# Formation energy and band gap of crystals of space group I4/mmm that contain oxygen

We calculated the formation energy and band gap of 15 crystals of space group I4/mmm that contain oxygen with LDA, using GPAW. The results are summarized in the table. Mean atomic masses are derived from the formulas and are not outputs of the calculations.

| crystal | formation energy (eV/atom) | mean atomic mass (u) | band gap (eV) |
|---|---|---|---|
| Ca2ZrO4 | -3.421 | 33.6 | 3.03 |
| MgZn2CdO4 | -1.802 | 41.4 | 0.35 |
| Sr2CuO4 | -2.125 | 43.3 | 0.00 |
| Sr4Cr2WMoO12 | -2.853 | 46.3 | 0.00 |
| Ba2SrCaSn4O12 | -2.546 | 53.5 | 1.43 |
| Ba2CaZr4PbO12 | -3.406 | 53.9 | 3.35 |
| Ba4Sc2TaNbO12 | -3.494 | 55.3 | 0.71 |
| Ba4Cr2WMoO12 | -2.792 | 56.3 | 0.00 |
| Na2Ta2S5O | -1.274 | 58.4 | 0.00 |
| Ba2ZrO4 | -3.451 | 61.4 | 3.04 |
| Ta2O5 | -2.989 | 63.1 | 1.54 |
| Ba4Hf2TiPbO12 | -3.235 | 67.7 | 2.20 |
| Cr2WMoPb4O12 | -1.942 | 70.2 | 0.00 |
| Bi2SeO2 | -1.183 | 105.8 | 0.49 |
| Bi2TeO2 | -1.100 | 115.5 | 0.00 |

On average, the band gap is 3.14 eV for the 3 crystals that contain zirconium, and 0.56 eV for the rest. In most cases, a crystal whose band gap is larger has a lower formation energy. One exception is Bi2SeO2. Its band gap of 0.49 eV is larger than the 0.00 eV of Sr4Cr2WMoO12, but its formation energy, -1.183 eV/atom, is higher than that of Sr4Cr2WMoO12, -2.853 eV/atom. Whether every crystal here can be made is beyond what these calculations show. Some of them exist only on paper.